Each of the 14 crystals of two elements below appears with its formation energy, mean nearest-neighbour distance and density. The values come from calculations with PET-OMat-S in UPET 0.3.1.

| crystal | structure | formation energy (eV/atom) | mean nearest-neighbour distance (Å) | density (g/cm³) |
|---|---|---|---|---|
| Co3Ir | P4/mmm | 0.059 | 2.50 | 12.88 |
| FeCo3 | Cmmm | 0.019 | 2.50 | 8.72 |
| ThPb | CsCl type | -0.177 | 3.41 | 11.90 |
| Ge3N4 | I-43d | -0.045 | 1.86 | 5.58 |
| Al2Ir | antifluorite | -0.712 | 2.55 | 7.97 |
| LuS2 | P4/nmm | -1.602 | 2.75 | 7.07 |
| MgS | P6_3mc | -1.422 | 2.46 | 2.03 |
| LuZr | Cm | 0.040 | 3.20 | 8.52 |
| IrRu3 | Pmm2 | -0.041 | 2.67 | 14.76 |
| SiC | WC type | 1.054 | 2.10 | 3.64 |
| ZrIr2 | cubic Laves | -0.698 | 2.78 | 15.44 |
| Au3Pt4 | R3m | 0.009 | 2.82 | 19.71 |
| AlTl3 | P-6m2 | 0.145 | 3.20 | 9.40 |
| RhAs | NiAs type | -0.394 | 2.55 | 8.91 |

At the top of the range in formation energy stands SiC with 1.054 eV/atom. At the bottom stands LuS2 with -1.602 eV/atom. Across the table, the formation energy and the density appear unrelated.